Calculation of mean nearest-neighbour distance and Poisson's ratio for crystals that contain sulfur

The mean nearest-neighbour distance and Poisson's ratio of 11 crystals that contain sulfur were obtained from PBE calculations performed with VASP and are collected in the table.

```
crystal,structure,mean nearest-neighbour distance (Å),Poisson's ratio
Zn4SO3,P-43m,2.068,0.343
SnSO,P2_13,2.316,0.440
Al2SeS,Pmn2_1,2.384,0.277
MgZnCd2S4,I-4,2.430,0.338
Zn3TeSeS,P3m1,2.456,0.291
Zr3PtS8,R-3m,2.498,0.253
Lu2CdS4,spinel,2.606,0.334
Cd4TeSe2S,P3m1,2.667,0.354
GeSnS2,R3m,2.681,0.259
RbLiS,P6_3/mmc,2.793,0.215
EuS,rock salt,2.920,0.200
```

The extremes of the mean nearest-neighbour distance are given by EuS with 2.920 Å at the upper end and by Zn4SO3 with 2.068 Å at the lower end. A tendency is observed for the mean nearest-neighbour distance to be smaller where the Poisson's ratio is higher. Cd4TeSe2S goes against this: its Poisson's ratio is higher than that of Al2SeS (0.354 against 0.277), yet its mean nearest-neighbour distance is larger (2.667 Å against 2.384 Å).